Computed outward shift of the neighbours, defect formation energy and gap between filled and empty levels of point defects in crystals that contain bromine

We calculated outward shift of the neighbours, defect formation energy and gap between filled and empty levels for 10 point defects in crystals that contain bromine with PBEsol in VASP, and the results are collected in the table below.

| crystal | crystal structure | defect | mean outward shift of neighbours (Å) | defect formation energy (eV) | gap between filled and empty levels (eV) |
|---|---|---|---|---|---|
| BaBrF | P4/nmm | Ba vacancy, cell of 23 atoms | 0.255 | 10.11 | 0.00 |
| RbVBr3 | P6_3/mmc | V vacancy, cell of 29 atoms | 0.313 | -1.02 | 0.24 |
| Cs4LiFeBr8 | P4/mmm | Br vacancy (next to 1 Li), cell of 27 atoms | 0.624 | 0.14 | 0.00 |
| Cs2Mg2I3Br3 | P-6m2 | Mg vacancy, cell of 29 atoms | 0.089 | 5.01 | 0.00 |
| CsKIBr | Pmm2 | K vacancy, +1% biaxial strain in the (100) plane, cell of 31 atoms | 0.261 | 4.15 | 0.00 |
| Cs2BrCl | P4/mmm | Cl-on-Br antisite, cell of 32 atoms | -0.043 | -0.22 | 4.68 |
| Li3BrO | Pm-3m | O vacancy, cell of 39 atoms | 0.090 | 6.51 | 1.17 |
| InBiBr6 | – | Bi-on-In antisite, sheet, cell of 32 atoms | 0.172 | 0.33 | 2.98 |
| SrCaPBr | P4/mmm | Ca-on-Sr antisite, cell of 32 atoms | -0.058 | -0.05 | 0.00 |
| Cs2Ge2Br3Cl3 | Cm | Cl vacancy (1-fold site), cell of 29 atoms | -0.574 | 2.93 | 0.02 |

Of all the crystals listed, the Br vacancy in Cs4LiFeBr8 has the largest outward shift of the neighbours (0.624 Å) and the Cl vacancy in Cs2Ge2Br3Cl3 the smallest (-0.574 Å). We could not find any clear link between outward shift of the neighbours and gap between filled and empty levels in these results. Defect energies are for neutral defects, with atoms exchanged with the pure elements.